Calculated maximum shift of a host atom and defect formation energy of hydrogen interstitials

For 18 hydrogen interstitials, the table gives the maximum shift of a host atom and defect formation energy, all calculated in SevenNet 0.13.0 at the SevenNet-l3i5 level.

```
crystal	crystal structure	defect	max. shift of a host atom (Å)	defect formation energy (eV)
ZrHf3O8	I-42m	H interstitial, cell of 25 atoms	0.60	1.910
In4SbP3	P-43m	H interstitial, cell of 33 atoms	0.45	0.726
SiGe	P2_1	H interstitial, cell of 33 atoms	0.42	0.783
Ge	diamond	H interstitial, cell of 33 atoms	0.39	0.819
B2AsP	P-4m2	H interstitial, cell of 33 atoms	0.36	0.947
Y2TaNbO8	C2	H interstitial, cell of 25 atoms	0.32	1.405
Y2TeO6	R-3	H interstitial, cell of 37 atoms	0.30	-0.119
RhO2	P4_2/mnm	H interstitial, cell of 25 atoms	0.28	-0.976
Si2GeO6	C2	H interstitial, cell of 37 atoms	0.27	1.353
K2TaNbO6	P4/mmm	H interstitial, cell of 31 atoms	0.23	3.077
Sr2TiTaO6	P4/mmm	H interstitial, cell of 31 atoms	0.19	2.443
TaNbC2	R-3m	H interstitial, cell of 29 atoms	0.13	1.861
Ba2ScTaO6	P4/mmm	H interstitial, cell of 31 atoms	0.10	2.974
ZrTa2C3	P-3m1	H interstitial, cell of 25 atoms	0.08	1.695
NbC	zinc blende	H interstitial, cell of 33 atoms	0.06	-0.073
La2BiO2	I4/mmm	H interstitial, cell of 26 atoms	0.05	0.673
Ni	I4/mmm	H interstitial, +1.5% biaxial strain in the (001) plane, cell of 28 atoms	0.04	0.147
Ti8C5	R-3m	H interstitial, cell of 27 atoms	0.02	-0.801
```

Knowing the defect formation energy of a crystal here doesn't tell you much about its maximum shift of a host atom. The largest maximum shift of a host atom in the table belongs to the H interstitial in ZrHf3O8, at 0.60 Å, and the smallest maximum shift of a host atom belongs to the H interstitial in Ti8C5, at 0.02 Å.

All defects here are neutral. Their energies refer to atoms exchanged with the pure elements.